I ran r2SCAN calculations in VASP for 14 point defects in crystals that contain zirconium, and the table below gives the defect formation energy and density of states near the Fermi level that came out of them.

```
crystal     crystal structure                                             defect  defect formation energy (eV)  DOS within 0.4 eV of the Fermi level (states/eV per atom)
ZrNi3                P6_3/mmc                       Zr vacancy, cell of 23 atoms                           3.4                                                       1.09
ZrHfN2                     Pm         Hf vacancy (site 3 of 3), cell of 23 atoms                           2.3                                                       0.25
Zr2Ga                  I4/mcm                   O interstitial, cell of 25 atoms                          -5.3                                                       0.79
ZrTi4N5                  C2/m  Zr-on-Ti antisite (site 1 of 2), cell of 30 atoms                           0.3                                                       0.40
Zr2W2C3                   R3m          C vacancy (site 1 of 3), cell of 27 atoms                           1.9                                                       0.37
Zr2Ti3N5                 R-3m  Zr-on-Ti antisite (site 1 of 2), cell of 40 atoms                           0.2                                                       0.36
Zr4O                    Pm-3m        Zr vacancy (14-fold site), cell of 39 atoms                           1.0                                                       0.79
LiMg14Zr                 Amm2         Mg vacancy (site 2 of 7), cell of 31 atoms                           1.0                                                       0.46
ZrAl2Ga                I4/mmm                Ga-on-Al antisite, cell of 36 atoms                           0.0                                                       0.30
ZrBe5                  P6/mmm                   B interstitial, cell of 55 atoms                           2.4                                                       0.24
ZrHf4C5                  C2/m         C vacancy (next to 6 Hf), cell of 29 atoms                           1.6                                                       0.15
Zr3C2                    R-3c                   C interstitial, cell of 31 atoms                          -1.8                                                       0.48
Zr5S8                    R-3m          S vacancy (4-fold site), cell of 25 atoms                           1.0                                                       0.37
ZrHf3Nb4N8              P-6m2                Zr-on-Hf antisite, cell of 32 atoms                           0.0                                                       0.36
```

In this set of crystals, knowing the defect formation energy tells you little about the density of states near the Fermi level. If you separate out the 3 crystals that contain hafnium, their mean density of states near the Fermi level is 0.25 states/eV per atom, against 0.51 states/eV per atom for the remaining ones. Each defect is neutral, and its energy is for atoms exchanged with the pure elements.